Minimum optical phonon frequency, formation energy and volume per atom of crystals of space group I4/mmm

The following minimum optical phonon frequency, formation energy and volume per atom values were obtained from VASP calculations with LDA. The set comprised 9 crystals of space group I4/mmm.

| crystal | min. optical phonon at Γ (cm⁻¹) | formation energy (eV/atom) | volume per atom (Å³) |
|---|---|---|---|
| Ti2Ag | 132.36 | −0.0890 | 16.005 |
| Sc2GaN3 | 70.01 | −1.6099 | 10.443 |
| Sc2AlN3 | 151.22 | −1.9728 | 10.137 |
| Th2SeN2 | 66.59 | −2.1193 | 19.488 |
| Al3Mo | 198.81 | −0.2649 | 14.576 |
| Ca2LiLaTi4O12 | −198.76 | −3.4592 | 11.123 |
| Th2TeN2 | 71.58 | −2.0448 | 20.965 |
| NbSi2 | 267.31 | −0.5333 | 14.322 |
| Ta2O5 | −180.46 | −2.9913 | 18.621 |

Ti2Ag came out with the highest formation energy, −0.0890 eV/atom. At the other end, Ca2LiLaTi4O12 gave −3.4592 eV/atom. As a rule, where the formation energy was higher, the minimum optical phonon frequency was higher too. The trend did not hold for Ti2Ag compared with NbSi2. Although Ti2Ag had the higher formation energy (−0.0890 eV/atom versus −0.5333 eV/atom), its minimum optical phonon frequency (132.36 cm⁻¹) was lower than that of NbSi2 (267.31 cm⁻¹). The phonon frequencies were tabulated with imaginary values listed as negative numbers. Where a negative frequency appeared, the structure was judged not to be stable in this form.